Take 14 crystals that contain zinc. Their mean nearest-neighbour distance and density, as listed below, were obtained from r2SCAN+D3(BJ) calculations in VASP. The mean atomic mass is given by the composition. The calculations do not produce it.

```json
[
  {"crystal": "ZnIn2S4 (R3m)", "mean nearest-neighbour distance (Å)": 2.4361, "density (g/cm³)": 4.43, "mean atomic mass (u)": 60.47},
  {"crystal": "Mg2ZnN2 (I4/mmm)", "mean nearest-neighbour distance (Å)": 1.9535, "density (g/cm³)": 4.05, "mean atomic mass (u)": 28.40},
  {"crystal": "ZnTe (R-3m)", "mean nearest-neighbour distance (Å)": 2.6408, "density (g/cm³)": 5.76, "mean atomic mass (u)": 96.49},
  {"crystal": "ZnHgAsI (P3m1)", "mean nearest-neighbour distance (Å)": 2.6054, "density (g/cm³)": 6.68, "mean atomic mass (u)": 116.95},
  {"crystal": "ZnC2S4 (P2_1/c)", "mean nearest-neighbour distance (Å)": 1.7233, "density (g/cm³)": 2.80, "mean atomic mass (u)": 31.09},
  {"crystal": "Mg5ZnO6 (P31m)", "mean nearest-neighbour distance (Å)": 1.9587, "density (g/cm³)": 3.36, "mean atomic mass (u)": 23.57},
  {"crystal": "ZnHgSe2 (R3m)", "mean nearest-neighbour distance (Å)": 2.4963, "density (g/cm³)": 6.88, "mean atomic mass (u)": 105.98},
  {"crystal": "MgZn3O4 (Amm2)", "mean nearest-neighbour distance (Å)": 1.9610, "density (g/cm³)": 5.04, "mean atomic mass (u)": 35.56},
  {"crystal": "ZnSn5O6 (Pmm2)", "mean nearest-neighbour distance (Å)": 2.1359, "density (g/cm³)": 6.10, "mean atomic mass (u)": 62.91},
  {"crystal": "Mg2ZnP2 (I4/mmm)", "mean nearest-neighbour distance (Å)": 2.3541, "density (g/cm³)": 2.84, "mean atomic mass (u)": 35.19},
  {"crystal": "Zn3SiSe (P3m1)", "mean nearest-neighbour distance (Å)": 2.4335, "density (g/cm³)": 5.16, "mean atomic mass (u)": 60.64},
  {"crystal": "Mg2ZnAs2 (I4/mmm)", "mean nearest-neighbour distance (Å)": 2.4445, "density (g/cm³)": 3.87, "mean atomic mass (u)": 52.77},
  {"crystal": "Zn5Hg2TeS6 (R3m)", "mean nearest-neighbour distance (Å)": 2.3817, "density (g/cm³)": 5.60, "mean atomic mass (u)": 74.86},
  {"crystal": "RbZn2AsSe (I-4m2)", "mean nearest-neighbour distance (Å)": 2.5610, "density (g/cm³)": 4.40, "mean atomic mass (u)": 74.02}
]
```

The mean nearest-neighbour distance and the mean atomic mass tend to move together. A larger mean nearest-neighbour distance usually comes with a higher mean atomic mass. There can be exceptions. Not every pair follows this. For Mg2ZnAs2, the mean nearest-neighbour distance is 2.4445 Å, above the 2.1359 Å of ZnSn5O6. But the mean atomic mass of Mg2ZnAs2 is 52.77 u, which is lower than the 62.91 u of ZnSn5O6. Here is another exception. ZnIn2S4 has the larger mean nearest-neighbour distance, 2.4361 Å against 2.3817 Å for Zn5Hg2TeS6. Still, its mean atomic mass is lower: 60.47 u against 74.86 u. Compare Mg2ZnP2 and Zn5Hg2TeS6. Their mean nearest-neighbour distance is nearly the same, 2.3541 Å and 2.3817 Å. Their mean atomic mass is clearly different, 35.19 u and 74.86 u.